For 12 crystals of space group Fm-3m, band gap and shortest interatomic distance were computed with PBEsol, using the unnamed code, and are collected below. Band gaps from PBEsol typically fall short of measured values.

```
crystal     band gap (eV)  shortest distance (Å)
CaZrF6               7.01                  2.010
LiScTl2Cl6           3.72                  2.455
Rb2ScAgCl6           3.11                  2.466
K3MoF6               1.28                  2.036
Be2C                 1.08                  1.867
Li3Bi                0.39                  2.881
BeBr2                0.30                  2.768
Mg2Sn                0.00                  2.922
WTe2                 0.00                  2.846
MoTe2                0.00                  2.841
WGe2                 0.00                  2.619
Cs2SnI6              0.00                  2.870
```

Similar shortest interatomic distance does not mean similar band gap here. CaZrF6 (2.010 Å) and K3MoF6 (2.036 Å) reach 7.01 eV and 1.28 eV respectively. Set side by side, shortest interatomic distance and band gap mostly run against each other, a larger shortest interatomic distance going with a smaller band gap. An exception is Li3Bi against WGe2. Its shortest interatomic distance is larger (2.881 Å against 2.619 Å), yet its band gap is larger (0.39 eV against 0.00 eV).